### Calculated density and mean nearest-neighbour distance of crystals that contain germanium

The following 9 crystals that contain germanium are listed with their density and mean nearest-neighbour distance, as calculated with LDA in the program VASP.

```
crystal             structure  density (g/cm³)  mean nearest-neighbour distance (Å)
Si5Ge                    C2/m              2.9                                 2.34
SiGeO4                     Pc              3.2                                 1.64
SiGe7                      Cm              5.0                                 2.42
Si3Ge2Sn2C3               R3m              5.3                                 2.13
SiGeO4                 Pmn2_1              5.4                                 1.80
GeSnO3       cubic perovskite              6.3                                 2.16
MoGeO4                   Cmmm              6.4                                 1.89
Ni3PdSiGe3                 Pm              8.3                                 2.33
TiTaGe2                P4/mmm             10.0                                 2.74
```

- There is no obvious connection here between the density and the mean nearest-neighbour distance.
- The 6 crystals that contain silicon have a mean density of 5.0 g/cm³, compared with 7.6 g/cm³ for the others.
- Of the crystals in the table, TiTaGe2 has the highest density at 10.0 g/cm³, and Si5Ge has the lowest, at 2.9 g/cm³.